Let's look at 19 crystals that contain aluminium. We use FLEUR with LDA to calculate their minimum direct gaps, and the table sums them up. The structures we start from come out of an earlier relaxation with r2SCAN, not with the method used here. One column is not a calculated result: the mean atomic mass, which we read off the formula.

| crystal | mean atomic mass (u) | minimum direct gap (eV) |
|---|---|---|
| TaAlFe2 (Heusler) | 79.9 | 0.234 |
| YAlAs2 (P3m1) | 66.4 | 1.175 |
| AlGaTlP3 (P3m1) | 65.7 | 0.360 |
| Al2AgAuO4 (P-6m2) | 52.9 | 1.784 |
| Al7Sb2As2P3 (R3m) | 48.2 | 0.490 |
| Al4As3P (Amm2) | 45.5 | 1.318 |
| YAlP2 (P3m1) | 44.5 | 1.495 |
| InAlN2 (P-6m2) | 42.5 | 1.343 |
| AlAgO2 (P3m1) | 41.7 | 1.826 |
| AlAgO2 (R-3m) | 41.7 | 2.786 |
| YScAlN3 (Cm) | 33.8 | 0.842 |
| ScAlGa2N4 (Cmmm) | 33.4 | 0.329 |
| YAlO3 (R32) | 32.8 | 4.161 |
| YAlO3 (Imma) | 32.8 | 4.257 |
| GaAlN2 (P-4m2) | 31.2 | 2.856 |
| Al2GaN3 (P4/nmm) | 27.6 | 2.311 |
| YAl5N6 (P-3m1) | 25.7 | 1.120 |
| Al2PN (Pmn2_1) | 24.7 | 0.195 |
| Al3BP2N2 (P-4m2) | 22.7 | 0.418 |

Mean atomic mass goes up and down with no clear relation to minimum direct gap in these crystals. Of all these crystals, Al2PN shows the smallest minimum direct gap at 0.195 eV, while YAlO3 (Imma) reaches 4.257 eV, the largest minimum direct gap here.